## Overview of volume per atom and shear modulus for crystals that contain aluminium

You'll find 8 crystals that contain aluminium listed below together with their volume per atom and shear modulus, each calculated with PET-OMat-S+D3(BJ) using UPET 0.3.1.

| crystal | volume per atom (Å³) | shear modulus (GPa) |
|---|---|---|
| Al5Sb3Te3 (Pmm2) | 30.23 | 22 |
| AlGa3Te2Se2 (Cm) | 27.11 | 18 |
| Al2In5As6P (Imm2) | 26.35 | 29 |
| Al3SbAs2 (C222_1) | 24.74 | 35 |
| Al2GaIn3P6 (P3m1) | 22.79 | 37 |
| AlGa2In2P5 (C222) | 22.22 | 39 |
| Sc2Al3InN6 (P31m) | 12.52 | 69 |
| Al3InN4 (P-43m) | 11.60 | 99 |

The volume per atom ranges from 11.60 Å³ for Al3InN4 up to 30.23 Å³ for Al5Sb3Te3. The table suggests that the shear modulus tends to be lower in crystals whose volume per atom is larger, at least as a rule. Al5Sb3Te3 has a larger volume per atom than AlGa3Te2Se2 (30.23 Å³ against 27.11 Å³), but its shear modulus, 22 GPa, is higher than that of AlGa3Te2Se2, 18 GPa. Averaged over the 5 crystals that contain indium, the volume per atom is 19.10 Å³. For the others it is 27.36 Å³.